## Defect formation energy, outward shift of the neighbours and maximum shift of a host atom of point defects in crystals that contain tungsten

For 8 point defects in crystals that contain tungsten, the defect formation energy, outward shift of the neighbours and maximum shift of a host atom were computed at the PET-MAD-S 1.6 level with UPET. The results are collected in the table.

| crystal | crystal structure | defect | defect formation energy (eV) | mean outward shift of neighbours (Å) | max. shift of a host atom (Å) |
|---|---|---|---|---|---|
| W3MoN4 | Cm | W vacancy (site 2 of 3), cell of 23 atoms | -2.39 | 0.089 | 0.133 |
| NbAlWC | P-6m2 | Nb-on-W antisite, cell of 32 atoms | -1.29 | 0.017 | 0.059 |
| WMo8 | I4/mmm | W-on-Mo antisite (next to 6 Mo and 2 W), cell of 27 atoms | 0.01 | 0.001 | 0.005 |
| W2Si3Ge | Amm2 | Si vacancy (next to 5 Si and 5 W), cell of 35 atoms | 1.77 | -0.031 | 0.181 |
| W3Mo2Si10 | C2/m | Si vacancy (next to 1 Mo, 5 Si and 4 W), cell of 29 atoms | 1.83 | -0.035 | 0.165 |
| WSiC2 | P3m1 | Si-on-C antisite (next to 3 Si and 1 W), cell of 32 atoms | 2.58 | 0.317 | 0.811 |
| WS2 | – | W vacancy, sheet, cell of 35 atoms | 5.61 | 0.039 | 0.083 |
| ZrHfTi2W8 | P3m1 | Ti vacancy (next to 3 Ti, 12 W and 1 Zr), cell of 35 atoms | 5.79 | 0.009 | 0.029 |

Within this set of crystals, the outward shift of the neighbours shows no evident dependence on the maximum shift of a host atom. The maximum shift of a host atom ranges from 0.005 Å for the W-on-Mo antisite in WMo8 to 0.811 Å for the Si-on-C antisite in WSiC2.

The energies listed are for neutral defects, the atoms being exchanged with the pure elements.